Transverse speed of sound and degree of spin polarisation near the Fermi level in crystals that contain cobalt

The table below lists 16 crystals that contain cobalt. For each crystal it gives the transverse speed of sound and degree of spin polarisation near the Fermi level. All values were calculated with PBEsol in the unnamed plane-wave code.

```
crystal      structure  transverse speed of sound (km/s)  degree of spin polarisation (%)
MnCoRuSi         F-43m                              3.56                             98.4
MnCoOsSi         F-43m                              3.04                             98.3
MnCoIrGe         F-43m                              2.47                             96.9
Co4N             Pm-3m                              3.67                             78.5
CoCu              Amm2                              2.76                             65.2
FeCo3       Cu3Au type                              3.30                             52.3
GaFeCo2        Heusler                              3.31                             51.6
SrY2CoO5          Immm                              3.26                             51.2
Co3Ge2           P-6m2                              2.94                             30.8
ScCo2      cubic Laves                              2.98                             27.0
LuCoRh            Imma                              2.21                             22.1
Co4W              I4/m                              3.16                             21.0
Al4CoNi3         Im-3m                              3.48                             18.5
Al3CoNiRh         P4mm                              3.71                             13.2
AlCo2Mo         P4/mmm                              4.14                             10.3
HfCo2      cubic Laves                              2.87                              1.1
```

The transverse speed of sound is highest for AlCo2Mo. Its value is 4.14 km/s. The transverse speed of sound is lowest for LuCoRh. Its value is 2.21 km/s. The transverse speed of sound and the degree of spin polarisation near the Fermi level do not follow each other in any clear way. Knowing one does not tell you the other in this table. Take the 3 crystals that contain aluminium. Their transverse speed of sound averages 3.78 km/s. The other crystals average 3.04 km/s.

Not every crystal here has been made. Some exist only on paper, and calculations of this kind cannot tell us which ones can be.